## Calculated volume per atom and minimum direct gap of crystals that contain magnesium

Below, the volume per atom and minimum direct gap are listed for 14 crystals that contain magnesium. These values were obtained from calculations with PW91 in SIESTA. Unlike the other columns, the mean atomic mass follows from the formula and not from the calculations.

\begin{tabular}{lrrrr}
\hline
crystal & structure & volume per atom (Å³) & mean atomic mass (u) & minimum direct gap (eV) \\
\hline
Mg4Se3S & R3m & 26.4 & 45.77 & 2.6 \\
MgZnTe2 & Pmn2\_1 & 32.5 & 86.22 & 1.6 \\
MgZnAl4O8 & F-43m & 9.8 & 23.26 & 4.3 \\
Mg3ZnS4 & P3m1 & 22.6 & 33.32 & 2.8 \\
MgH2 & Pnma & 8.3 & 8.77 & 3.4 \\
MgCd4Te2Se3 & R3m & 31.8 & 96.61 & 0.4 \\
MgZn2CdO4 & Cm & 13.4 & 41.43 & 0.9 \\
MgPb2TeSe2 & Imm2 & 29.4 & 120.71 & 1.0 \\
MgSe & wurtzite & 27.4 & 51.64 & 2.6 \\
Mg3As2 & Pn-3m & 24.6 & 44.55 & 0.5 \\
LaMg2TaO6 & R-3 & 13.2 & 46.45 & 4.3 \\
MgS & P6\_3mc & 23.7 & 28.18 & 3.3 \\
MgSc4ZnO8 & F-43m & 12.2 & 28.39 & 3.6 \\
MgCd2Se3 & P3m1 & 28.5 & 81.01 & 1.1 \\
\hline
\end{tabular}

Where the volume per atom is larger, the mean atomic mass is mostly higher too. This does not hold for MgS and LaMg2TaO6. The volume per atom of MgS is larger (23.7 Å³ against 13.2 Å³), but its mean atomic mass is lower, at 28.18 u against 46.45 u. For the 4 crystals that contain oxygen, the mean volume per atom is 12.2 Å³. For the remaining ones, it is 25.5 Å³.

The densities here are likely slightly too low, since PW91 usually gives volumes slightly larger than measured. Some of the crystals here exist only on paper, and calculations of this kind cannot show whether all of them can be made.